The table below covers 7 crystals that contain zirconium and gives the band gap, effective electron mass and volume per atom of each. vdW-DF calculations in SIESTA supply every value.

```json
[
  {"crystal": "Zr3HfS8", "structure": "P-4m2", "band gap (eV)": 0.93, "electron mass (mₑ)": 0.2, "volume per atom (Å³)": 21.8},
  {"crystal": "ZrPb2O4", "structure": "I4/mmm", "band gap (eV)": 1.98, "electron mass (mₑ)": 0.4, "volume per atom (Å³)": 16.6},
  {"crystal": "Mg2ZrTiO6", "structure": "Fm-3m", "band gap (eV)": 1.21, "electron mass (mₑ)": 0.3, "volume per atom (Å³)": 12.8},
  {"crystal": "ZrHfSn2O8", "structure": "P222", "band gap (eV)": 2.46, "electron mass (mₑ)": 0.5, "volume per atom (Å³)": 12.1},
  {"crystal": "Zr2CN4", "structure": "P-3m1", "band gap (eV)": 1.97, "electron mass (mₑ)": 0.8, "volume per atom (Å³)": 13.1},
  {"crystal": "Zr2HfSnO8", "structure": "P-42m", "band gap (eV)": 3.55, "electron mass (mₑ)": 0.9, "volume per atom (Å³)": 11.8},
  {"crystal": "Ba2SrZrTi2O9", "structure": "Cmmm", "band gap (eV)": 2.00, "electron mass (mₑ)": 0.7, "volume per atom (Å³)": 13.9}
]
```

The table's largest volume per atom belongs to Zr3HfS8 (21.8 Å³), its smallest to Zr2HfSnO8 (11.8 Å³). In most cases, a crystal whose band gap is larger has a smaller volume per atom. ZrPb2O4 and Mg2ZrTiO6 run against this tendency: ZrPb2O4 has the larger band gap (1.98 eV against 1.21 eV), yet its volume per atom is larger (16.6 Å³ against 12.8 Å³).